Calculations with PBE in VASP gave the volume per atom and maximum atomic spin moment of 14 crystals of four elements, which are listed in the table. The mean atomic mass was worked out from the formula and was not part of the computed results.

```json
[
  {"crystal": "Sr2TiRuO6", "structure": "I4/m", "volume per atom (Å³)": 12.30, "mean atomic mass (u)": 42.0, "max. spin moment of an atom (μB)": 1.4},
  {"crystal": "MnGaPtOs", "structure": "R3m", "volume per atom (Å³)": 14.32, "mean atomic mass (u)": 127.5, "max. spin moment of an atom (μB)": 3.4},
  {"crystal": "MnFeNi5Pt", "structure": "Amm2", "volume per atom (Å³)": 11.97, "mean atomic mass (u)": 74.9, "max. spin moment of an atom (μB)": 3.4},
  {"crystal": "MnFe4Ni3Pt2", "structure": "Pm", "volume per atom (Å³)": 12.65, "mean atomic mass (u)": 84.5, "max. spin moment of an atom (μB)": 3.4},
  {"crystal": "NaNi2PdSb2", "structure": "Cmmm", "volume per atom (Å³)": 19.16, "mean atomic mass (u)": 81.7, "max. spin moment of an atom (μB)": 0.0},
  {"crystal": "CoPdPbBi", "structure": "Amm2", "volume per atom (Å³)": 20.55, "mean atomic mass (u)": 145.4, "max. spin moment of an atom (μB)": 1.3},
  {"crystal": "YGa3NiGe", "structure": "I4mm", "volume per atom (Å³)": 17.85, "mean atomic mass (u)": 71.6, "max. spin moment of an atom (μB)": 0.0},
  {"crystal": "TiTaNb2O8", "structure": "Pm", "volume per atom (Å³)": 11.74, "mean atomic mass (u)": 45.2, "max. spin moment of an atom (μB)": 0.2},
  {"crystal": "Sc3Ni6Bi2Sb3", "structure": "Pmmn", "volume per atom (Å³)": 18.16, "mean atomic mass (u)": 90.7, "max. spin moment of an atom (μB)": 0.0},
  {"crystal": "Mn2Co4Mo6C", "structure": "Fd-3m", "volume per atom (Å³)": 12.44, "mean atomic mass (u)": 71.8, "max. spin moment of an atom (μB)": 0.9},
  {"crystal": "Mn2FeMo3B", "structure": "Fd-3m", "volume per atom (Å³)": 12.47, "mean atomic mass (u)": 66.3, "max. spin moment of an atom (μB)": 1.0},
  {"crystal": "ZrCrCN", "structure": "R3m", "volume per atom (Å³)": 10.80, "mean atomic mass (u)": 42.3, "max. spin moment of an atom (μB)": 2.4},
  {"crystal": "Fe3Rh3AsP2", "structure": "Pm", "volume per atom (Å³)": 13.05, "mean atomic mass (u)": 68.1, "max. spin moment of an atom (μB)": 2.4},
  {"crystal": "BaFe3NiC", "structure": "P6/mmm", "volume per atom (Å³)": 13.93, "mean atomic mass (u)": 62.6, "max. spin moment of an atom (μB)": 2.0}
]
```

At the two ends of the range of volume per atom stood CoPdPbBi with 20.55 Å³ and ZrCrCN with 10.80 Å³. A larger volume per atom tended to go with a higher mean atomic mass in this table. BaFe3NiC and MnFeNi5Pt did not fit this. The volume per atom of BaFe3NiC was larger (13.93 Å³ against 11.97 Å³), but its mean atomic mass, 62.6 u, was lower than the 74.9 u of MnFeNi5Pt.